For 9 crystals that contain germanium, the table gives the density and volume per atom as calculated in VASP 6.6.1 at the r2SCAN level. Mean atomic masses need no calculation of the kind above. They are read off the chemical formula.

| crystal | structure | mean atomic mass (u) | density (g/cm³) | volume per atom (Å³) |
|---|---|---|---|---|
| ZrHfSi2Ge2 | C2 | 78.52 | 7.664 | 17.0 |
| SiGe3O8 | Immm | 31.16 | 5.785 | 8.9 |
| Ti2Si3Ge | C222 | 42.10 | 4.839 | 14.4 |
| SiGe3O8 | C2 | 31.16 | 3.564 | 14.5 |
| Zr4Pt7Ge6 | Im-3m | 127.43 | 12.509 | 16.9 |
| Ge3SnTe4 | Cm | 105.88 | 6.014 | 29.2 |
| Ge6TeSe5 | Cm | 79.85 | 5.397 | 24.6 |
| SrAu2Ge2 | I4/mmm | 125.36 | 9.709 | 21.4 |
| Ge4P5N3 | R3 | 40.62 | 4.804 | 14.0 |

Of all entries, Ge3SnTe4 has the largest volume per atom (29.2 Å³) and SiGe3O8 (Immm) the smallest volume per atom (8.9 Å³). Crystals with a higher mean atomic mass mostly have a larger volume per atom as well. Zr4Pt7Ge6 and Ge6TeSe5 go against this tendency. Zr4Pt7Ge6 has the higher mean atomic mass (127.43 u against 79.85 u), yet its volume per atom is smaller: 16.9 Å³ against 24.6 Å³.